The table lists effective electron mass, band gap and volume per atom for 8 crystals of three elements, calculated with PBE in VASP.

| crystal | structure | electron mass (mₑ) | band gap (eV) | volume per atom (Å³) |
|---|---|---|---|---|
| Al2GaSb3 | P3m1 | 0.03 | 0.37 | 30.17 |
| GaInO3 | I4/mcm | 0.12 | 0.41 | 11.32 |
| Zn3Cd5S8 | Cm | 0.13 | 1.22 | 23.72 |
| CdSiO3 | R32 | 0.25 | 1.54 | 10.57 |
| Mg2Zn3O5 | R-3m | 0.25 | 1.64 | 9.96 |
| RbAuSe | Cmcm | 0.82 | 1.72 | 35.56 |
| ScCuSe2 | I-42d | 1.23 | 1.12 | 24.78 |
| La3AlO6 | R-3 | 1.92 | 3.96 | 15.55 |

The effective electron mass is largest for La3AlO6 at 1.92 mₑ and smallest for Al2GaSb3 at 0.03 mₑ. As a rule, the entries with larger effective electron masses also show larger band gaps. Counterexample: ScCuSe2, effective electron mass 1.23 mₑ, band gap 1.12 eV, against Mg2Zn3O5, effective electron mass 0.25 mₑ, band gap 1.64 eV. The effective electron mass is larger for ScCuSe2, the band gap smaller.

As is usual for PBE, these band gaps are likely smaller than the measured ones. Densities calculated with PBE are usually slightly too low, because the volumes come out slightly larger than measured.